Each row gives electron affinity and band gap for one of 7 films that contain tellurium. The numbers were calculated with LDA, using CP2K 2026.2. The geometries come from an earlier relaxation with PBE.

```
crystal              crystal structure                    film  electron affinity (eV)  band gap (eV)
GaInTeSe(100)                       C2                  12.7 Å                   4.491           0.75
Zn2Hg2TeSe2S(11-20)                R3m                   4.3 Å                   4.045           1.72
Al2TeC(11-20)                        –  7 Å, Te at the surface                   4.050           0.75
Sc2GeTe3Se(100)                   Imm2                   8.7 Å                   4.521           0.52
Sn2TeSe(11-20)                    R-3m                   4.4 Å                   4.043           1.05
Al4TeC2S(11-20)                      –   7 Å, S at the surface                   4.133           1.00
CdSn2Te2Se(010)                 P2_1/m                   8.8 Å                   4.385           0.61
```

The band gap ranges from 0.52 eV for Sc2GeTe3Se(100) to 1.72 eV for Zn2Hg2TeSe2S(11-20). A larger band gap mostly goes with a smaller electron affinity here. An example against the trend: GaInTeSe(100) has a band gap of 0.75 eV, CdSn2Te2Se(010) one of 0.61 eV. The electron affinity of GaInTeSe(100) is 4.491 eV, which is larger than 4.385 eV for CdSn2Te2Se(010).